**The Debye temperature, minimum optical phonon frequency and lattice parameter a of crystals with the half-Heusler structure from calculation**

Each of the 12 crystals with the half-Heusler structure in the table has been treated with r2SCAN in the unnamed code, and the Debye temperature, minimum optical phonon frequency and lattice parameter a given there are the results of these calculations.

```
crystal  elastic Debye temperature (K)  min. optical phonon at Γ (cm⁻¹)   a (Å)
TiAlCu                             476                            264.5  5.7790
NbNiSi                             465                            257.1  5.6410
TiPtSi                             383                            255.9  5.8676
TaNiSi                             389                            237.5  5.6295
ZrPtSi                             344                            209.6  6.1068
RuWSi                              382                            208.4  5.7923
PdRuGe                             313                            199.3  5.7499
TiPtGe                             334                            197.0  5.9472
VRuSi                              307                            192.5  5.6834
AlCuAg                             156                            168.7  5.8667
ScAuSn                             281                            150.4  6.4646
CuAgPt                             197                            137.2  5.8343
```

Of the crystals listed, TiAlCu has the highest Debye temperature, at 476 K, and AlCuAg the lowest, at 156 K. A higher minimum optical phonon frequency generally goes along with a higher Debye temperature in this table. Counter to this trend, the minimum optical phonon frequency of TiPtSi (255.9 cm⁻¹) is higher than that of TaNiSi (237.5 cm⁻¹), and yet the Debye temperature of TiPtSi (383 K) is lower than that of TaNiSi (389 K). A mean Debye temperature of 378 K holds for the 6 crystals that contain silicon, and one of 293 K for all other entries.